For this table I ran the unnamed code with HISS on 10 crystals that contain phosphorus and took their band gaps from the output. I should mention that the geometries were relaxed beforehand with r2SCAN. Keep in mind that the mean atomic mass is not a computed result. It is fixed by the composition.

| crystal | structure | band gap (eV) | mean atomic mass (u) |
|---|---|---|---|
| TaP | I4_1md | 0.00 | 106.0 |
| GaIn4Sb2P3 | Imm2 | 0.72 | 86.5 |
| MgCdPb2P4 | I-4 | 0.93 | 84.4 |
| GaIn2As2P | I-4m2 | 1.19 | 80.0 |
| GaIn4As2P3 | Imm2 | 1.32 | 77.2 |
| MgCdSn2P4 | I-4 | 2.06 | 62.3 |
| Al2In2AsP3 | Amm2 | 2.28 | 56.4 |
| Al7As6P | R3m | 2.36 | 47.8 |
| MgCdSi2P4 | I-4 | 2.39 | 39.6 |
| MgCdGe2P4 | I-4 | 2.43 | 50.7 |

Of all the crystals here, MgCdGe2P4 has the largest band gap, 2.43 eV, and TaP the smallest band gap, 0.00 eV. I see a general trend: a larger band gap usually comes with a lower mean atomic mass. I'd point out MgCdGe2P4 and Al7As6P as a counterexample. MgCdGe2P4 has a band gap of 2.43 eV and Al7As6P one of 2.36 eV, while their mean atomic masses are 50.7 u and 47.8 u, so the mean atomic mass of MgCdGe2P4 is higher. In MgCdSi2P4 2.39 eV, MgCdGe2P4 2.43 eV, MgCdSn2P4 2.06 eV, MgCdPb2P4 0.93 eV, the band gap neither rises nor falls all the way down the group. Whether all these crystals can be made is not something these calculations reveal, and some of them exist only on paper.